# Calculated distance to the site's neighbours and change in volume per atom for point defects in crystals that contain indium

I ran r2SCAN calculations in VASP on 9 point defects in crystals that contain indium to get their distance to the site's neighbours and change in volume per atom. The table gives the results.

```
crystal	crystal structure	defect	mean distance to neighbours (Å)	change in volume (%)
In4SbP3	P-43m	N-doped, cell of 32 atoms	2.251	-2.85
Al4InSb5	R3m	Si-doped, cell of 30 atoms	2.471	-1.76
In4PN3	P-43m	S-doped, cell of 32 atoms	2.509	0.06
AlGaIn2P4	P-4m2	Hg-doped, cell of 32 atoms	2.542	1.25
InAlSb2	P3m1	11.1% Zn	2.637	-1.52
In3AsP2	I4/mmm	Zn-doped, cell of 30 atoms	2.716	-0.59
ScInCu2	Heusler	Pb-doped, cell of 32 atoms	2.831	0.78
In3Sb2P	P3m1	Te-doped, cell of 24 atoms	2.927	1.48
In2AsP	P2_13	12.5% Te	2.936	2.78
```

Crystals with a larger change in volume per atom mostly have a larger distance to the site's neighbours as well, though not without exceptions. S-doped In4PN3 does not fit this: its change in volume per atom is larger than that of InAlSb2 with 11.1% Zn (0.06 % against -1.52 %), yet its distance to the site's neighbours is smaller (2.509 Å against 2.637 Å). Another case that does not fit is Hg-doped AlGaIn2P4 compared with Zn-doped In3AsP2. The change in volume per atom of Hg-doped AlGaIn2P4 is larger (1.25 % for Hg-doped AlGaIn2P4, -0.59 % for Zn-doped In3AsP2), while its distance to the site's neighbours is smaller (2.542 Å for Hg-doped AlGaIn2P4, 2.716 Å for Zn-doped In3AsP2). The largest distance to the site's neighbours here belongs to In2AsP with 12.5% Te, at 2.936 Å. At the other end is N-doped In4SbP3, with 2.251 Å.